**Change in volume per atom, density of states near the Fermi level, distance to the site's neighbours and substitution energy across point defects in crystals that contain copper**

The table lists the change in volume per atom, density of states near the Fermi level, distance to the site's neighbours and substitution energy of 8 point defects in crystals that contain copper, calculated with PBEsol in VASP 6.6.1.

```
crystal   crystal structure                                                               defect  change in volume (%)  DOS within 0.4 eV of the Fermi level (states/eV per atom)  mean distance to neighbours (Å)  substitution energy (eV)
CuPd              CsCl type                                           Pt-doped, cell of 32 atoms                   1.1                                                      1.131                             2.63                     0.494
Cu3AsS4               P-43m                                           Cd-doped, cell of 32 atoms                   3.1                                                      0.362                             2.50                    −0.104
CuAuSn2                  R3                                           Ga-doped, cell of 24 atoms                   0.3                                                      0.357                             2.77                     0.508
Al4CuPt                R-3m                                           Cd-doped, cell of 24 atoms                   1.7                                                      0.350                             2.63                     1.206
CuAu2                 P-3m1                                           Zn-doped, cell of 27 atoms                  −0.8                                                      0.293                             2.77                    −0.352
Cr2CuSe4             spinel                                           Al-doped, cell of 28 atoms                   2.2                                                      0.254                             2.40                    −1.018
ZnCu                   R-3m  Na-doped, +1.5% biaxial strain in the (111) plane, cell of 32 atoms                   0.9                                                      0.250                             2.65                     1.417
AlCu                WC type                                           Co-doped, cell of 36 atoms                  −0.8                                                      0.222                             2.64                    −0.800
```

Na-doped ZnCu (2.65 Å) and Co-doped AlCu (2.64 Å) hardly differ in distance to the site's neighbours, but their change in volume per atom is 0.9 % and −0.8 %. Where the distance to the site's neighbours is larger, the change in volume per atom is usually smaller. Ga-doped CuAuSn2 goes against this: its distance to the site's neighbours is larger than that of Co-doped AlCu (2.77 Å against 2.64 Å), yet its change in volume per atom is larger (0.3 % against −0.8 %).

All defects are neutral. Their energies refer to atoms exchanged with the pure elements.